### Table of band gap and mean nearest-neighbour distance for crystals that contain oxygen

For 16 crystals that contain oxygen I computed the band gap and mean nearest-neighbour distance with SCAN. The calculations were carried out in VASP, and the table summarizes the results.

| crystal | structure | band gap (eV) | mean nearest-neighbour distance (Å) |
|---|---|---|---|
| ZrO2 | P4_2/nmc | 4.6 | 2.075 |
| ZrO2 | I4_1/amd | 4.5 | 2.071 |
| Sr2HfO4 | I4/mmm | 4.2 | 2.155 |
| AlGaO3 | R3m | 3.8 | 1.881 |
| Ba2ZrO4 | I4/mmm | 3.6 | 2.261 |
| LiNbO3 | Cmcm | 3.6 | 1.915 |
| Sr2CaMoO6 | Fm-3m | 2.4 | 2.139 |
| LiRhO2 | R-3m | 2.1 | 2.084 |
| CaMoPb2O6 | Fm-3m | 2.1 | 2.140 |
| Ba3In2O6 | I4/mmm | 1.3 | 2.251 |
| WMoO6 | C2/m | 0.6 | 1.894 |
| PdO | P4_2/mmc | 0.0 | 2.027 |
| Nb3WO8 | Immm | 0.0 | 1.995 |
| LaFeO3 | cubic perovskite | 0.0 | 2.103 |
| Ba2NbSbO6 | P4/mmm | 0.0 | 2.242 |
| TaHgO3 | cubic perovskite | 0.0 | 2.164 |

Splitting the table, the 3 crystals that contain zirconium average 4.2 eV in band gap, while the others average 1.5 eV. Across this set, the mean nearest-neighbour distance does not follow the band gap in any clear way.